Calculated values of work function and density of states near the Fermi level are tabulated for 10 films with (001) faces. The method is MS2 and the program GPAW. Before these calculations, the structures were relaxed with PBE.

```
crystal        crystal structure                     film  work function (eV)  DOS within 0.2 eV of the Fermi level (states/eV per atom)
NbC(001)                       –  11 Å, Nb at the surface               3.605                                                       0.35
ZrNbC2(001)                    –   9 Å, Nb at the surface               3.904                                                       0.20
InAs(001)                      –  14 Å, As at the surface               4.656                                                       0.61
ZrC(001)                       –   9 Å, Zr at the surface               3.925                                                       0.14
Ta2NbC3(001)                Immm                    9.5 Å               4.087                                                       0.37
Ta2Nb3C5(001)                  –  11 Å, Ta at the surface               3.693                                                       0.38
TiSi2(001)                     –   9 Å, Ti at the surface               3.618                                                       0.77
ZrTiC2(001)                    –   9 Å, Ti at the surface               4.706                                                       0.14
MnP(001)                    Pnma                    5.8 Å               5.132                                                       0.60
RhSi(001)                 P2_1/c                    7.7 Å               4.660                                                       0.36
```

The density of states near the Fermi level does not follow the work function in any evident way in these data. InAs(001) (4.656 eV) and ZrTiC2(001) (4.706 eV) are close in work function. Their densities of states near the Fermi level, 0.61 states/eV per atom and 0.14 states/eV per atom, are not.